# Films with (11-20) faces, with calculated electron affinity, minimum direct gap and ionisation energy

Below are 11 films with (11-20) faces. For each, the table gives electron affinity, minimum direct gap and ionisation energy as calculated with revPBE in GPAW. Before these calculations, all structures had been relaxed with PBEsol.

| crystal | crystal structure | film | electron affinity (eV) | minimum direct gap (eV) | ionisation energy (eV) |
|---|---|---|---|---|---|
| MgZnO2(11-20) | P3m1 | 6.5 Å | 3.361 | 2.3 | 5.68 |
| VInC2(11-20) | R3m | 10.2 Å | 3.663 | 0.5 | 3.99 |
| In2AsP(11-20) | P3m1 | 4.2 Å | 3.256 | 2.0 | 5.23 |
| BN(11-20) | wurtzite | 12.7 Å | 2.491 | 4.4 | 6.56 |
| YCuO2(11-20) | R-3m | 3.5 Å | 2.003 | 2.5 | 4.53 |
| Al2GaP3(11-20) | P3m1 | 7.7 Å | 4.108 | 1.6 | 5.49 |
| Ga2InSbP2(11-20) | P3m1 | 4.1 Å | 3.411 | 1.8 | 5.13 |
| Y2H2C(11-20) | P-3m1 | 7.3 Å | 2.069 | 0.2 | 2.22 |
| AlN(11-20) | wurtzite | 7.8 Å | 2.705 | 2.8 | 5.54 |
| MgCd2AsP(11-20) | P3m1 | 6.3 Å | 4.615 | 0.3 | 4.80 |
| In3SbP2(11-20) | P3m1 | 6.5 Å | 4.282 | 0.6 | 4.82 |

Minimum direct gap ranges from 0.2 eV for Y2H2C(11-20) to 4.4 eV for BN(11-20). The minimum direct gap follows the ionisation energy in most cases. A higher ionisation energy tends to mean a larger minimum direct gap. Compare Al2GaP3(11-20) with YCuO2(11-20). Al2GaP3(11-20) has the higher ionisation energy (5.49 eV against 4.53 eV), but its minimum direct gap is smaller (1.6 eV against 2.5 eV).